## Computed elastic constant C33, density, elastic constant C44 and minimum optical phonon frequency for crystals that contain lead

We ran PET-OMat-S calculations in UPET for 9 crystals that contain lead. The table shows the resulting elastic constant C33, density, elastic constant C44 and minimum optical phonon frequency.

\begin{tabular}{lrrrrr}
\hline
crystal & structure & C33 (GPa) & density (g/cm³) & C44 (GPa) & min. optical phonon at Γ (cm⁻¹) \\
\hline
SrPbP & P-6m2 & 64.0 & 6.05 & 16.34 & 74.3 \\
Si4PbC5 & R3m & 429.5 & 5.29 & 108.77 & 72.5 \\
CaPbBi2 & P4/mmm & 48.6 & 8.84 & 17.45 & 47.2 \\
CdSnPbS3 & P3m1 & 83.8 & 6.11 & 24.31 & 43.9 \\
Li4InAuPb2 & R-3m & 75.6 & 8.05 & 12.26 & 30.8 \\
MgPbTeSe & P3m1 & 36.4 & 4.84 & 1.45 & 30.1 \\
Ge3Sn2Pb2C & R3m & 87.0 & 6.49 & 19.69 & 24.4 \\
LaNi3Pb2 & P6/mmm & 173.1 & 10.08 & 32.76 & -69.0 \\
GePb3Se4 & P4/mmm & 114.8 & 7.37 & 13.29 & -121.0 \\
\hline
\end{tabular}

The highest elastic constant C44 is found for Si4PbC5 (108.77 GPa), the lowest elastic constant C44 for MgPbTeSe (1.45 GPa). The elastic constant C44 and the elastic constant C33 mostly go together: a higher elastic constant C44 usually means a higher elastic constant C33. Not all crystals follow this. CaPbBi2 has a higher elastic constant C44 than Li4InAuPb2, 17.45 GPa against 12.26 GPa. Its elastic constant C33, 48.6 GPa, is still lower than the 75.6 GPa of Li4InAuPb2. CdSnPbS3 and GePb3Se4 break the trend too. The elastic constant C44 is 24.31 GPa for CdSnPbS3 and 13.29 GPa for GePb3Se4, so it is higher for CdSnPbS3. The elastic constant C33 is 83.8 GPa for CdSnPbS3 and 114.8 GPa for GePb3Se4, so CdSnPbS3's elastic constant C33 is lower.

Read negative frequencies in the table as imaginary ones. If one occurs, the structure is not stable in this form.